**Calculated maximum gap near the Fermi level and distance to the site's neighbours of bismuth-doped crystals**

Using PBEsol calculations run in the unnamed plane-wave code, the maximum gap near the Fermi level and distance to the site's neighbours were determined for 13 bismuth-doped crystals. The results are shown below.

| crystal | crystal structure | defect | max. gap near the Fermi level (eV) | mean distance to neighbours (Å) |
|---|---|---|---|---|
| ScVO4 | I4_1/a | Bi-doped, cell of 24 atoms | 1.73 | 2.01 |
| Ta2O5 | C2/c | Bi-doped, cell of 28 atoms | 1.60 | 2.09 |
| SiO2 | I-42d | Bi-doped, cell of 48 atoms | 4.02 | 2.10 |
| SiC | R3m | Bi-doped, cell of 40 atoms | 1.55 | 2.15 |
| GaN | zinc blende | Bi-doped, cell of 54 atoms | 0.90 | 2.25 |
| HfSiC2 | Cmc2_1 | Bi-doped, +1.5% biaxial strain in the (10-10) plane, cell of 32 atoms | 0.44 | 2.29 |
| BeTe | wurtzite | Bi-doped, cell of 36 atoms | 1.77 | 2.47 |
| CsMnSb | P4/nmm | Bi-doped, cell of 24 atoms | 0.59 | 2.80 |
| MnCd3Te4 | Pmm2 | Bi-doped, cell of 32 atoms | 0.45 | 2.80 |
| CdSe | zinc blende | Bi-doped, cell of 32 atoms | 0.87 | 2.83 |
| WMoTe4 | – | Bi-doped, sheet, cell of 36 atoms | 1.03 | 2.86 |
| AlGa2In3Se3S3 | – | Bi-doped, sheet, cell of 36 atoms | 0.53 | 2.88 |
| PbTe | rock salt | Bi-doped, cell of 32 atoms | 0.40 | 3.20 |

On the whole, the distance to the site's neighbours runs against the maximum gap near the Fermi level, with crystals of larger maximum gap near the Fermi level mostly showing a smaller distance to the site's neighbours. The trend does not hold for every pair. For Bi-doped WMoTe4 the maximum gap near the Fermi level is 1.03 eV, larger than the 0.44 eV of Bi-doped HfSiC2, but the distance to the site's neighbours of Bi-doped WMoTe4 is 2.86 Å, which is larger than the 2.29 Å found for Bi-doped HfSiC2. Likewise, Bi-doped BeTe does not follow the tendency when set beside Bi-doped SiC. Its maximum gap near the Fermi level of 1.77 eV is larger than the 1.55 eV of Bi-doped SiC, while its distance to the site's neighbours, at 2.47 Å, is larger than the 2.15 Å of Bi-doped SiC. At 4.02 eV, the maximum gap near the Fermi level of Bi-doped SiO2 is largest among these crystals, and at 0.40 eV, that of Bi-doped PbTe is smallest.